## Table of lattice parameter a and density: crystals of space group P3m1 that contain gold

We calculated the lattice parameter a and density of 14 crystals of space group P3m1 that contain gold with LDA in GPAW 26.7.0 and give the results in the table. The mean atomic mass needs no calculation of the crystal. It is fixed by the chemical formula.

```
crystal      mean atomic mass (u)  a (Å)  density (g/cm³)
InAgAu2                     154.2  3.017             14.4
InCuAu2                     143.1  2.992             14.3
Ni2AuPtSi2                   94.3  3.829             11.6
InAu2Sn                     156.9  3.839             11.6
CoCuAuSn                    109.5  3.915             11.3
InAuPdSn                    134.2  4.132             11.0
AuPdSnSb                    136.0  4.172             10.9
Ga3In2AuBi6                 157.5  4.481              8.1
InAuSb2                     138.8  4.246              7.7
Al3CoAu                      67.4  4.091              7.6
InAuTe2                     141.7  4.486              7.4
InAuSe2                     117.4  4.261              7.3
Ga3In2AuSb6                 113.9  4.350              6.4
Ga3In2AuAs6                  90.4  4.077              6.2
```

Of the crystals in the table, InAuTe2 has the largest lattice parameter a, 4.486 Å, and InCuAu2 the smallest, 2.992 Å. The density and the lattice parameter a tend to run against each other. A higher density usually comes with a smaller lattice parameter a. Compare Ga3In2AuBi6 and Ga3In2AuAs6: the density is 8.1 g/cm³ for Ga3In2AuBi6 and 6.2 g/cm³ for Ga3In2AuAs6, while the lattice parameter a is 4.481 Å and 4.077 Å. So here the higher density goes with the larger lattice parameter a. For Ga3In2AuAs6 4.077 Å, Ga3In2AuSb6 4.350 Å, Ga3In2AuBi6 4.481 Å, where one element moves down its group, the lattice parameter a goes up at each step.